For 12 elemental crystals, density of states near the Fermi level and Fermi velocity were calculated with PBEsol+SOC using Elk. The results are tabulated below. The underlying structures come from a prior relaxation with PBE.

```
crystal  structure  DOS within 0.2 eV of the Fermi level (states/eV per atom)  mean Fermi velocity (×10⁵ m/s)
In             fcc                                                        0.5                           14.05
Au             fcc                                                        0.3                           12.59
Li             bcc                                                        0.5                            8.35
W              bcc                                                        0.4                            7.74
Nb             bcc                                                        1.5                            5.53
Nb             hcp                                                        1.4                            4.65
Pt             fcc                                                        1.6                            3.88
Fe             bcc                                                        1.0                            3.83
Hf             hcp                                                        0.8                            3.67
Ti             fcc                                                        1.7                            3.40
Ni             fcc                                                        1.7                            2.78
Pd             fcc                                                        2.2                            2.74
```

- Of the crystals listed, Pd has the highest density of states near the Fermi level (2.2 states/eV per atom) and Au the lowest density of states near the Fermi level (0.3 states/eV per atom).
- Where the density of states near the Fermi level is higher, the Fermi velocity is mostly lower.
- One exception is Nb (bcc) compared with Hf: its density of states near the Fermi level is higher (1.5 states/eV per atom against 0.8 states/eV per atom), but its Fermi velocity is higher (5.53 ×10⁵ m/s against 3.67 ×10⁵ m/s).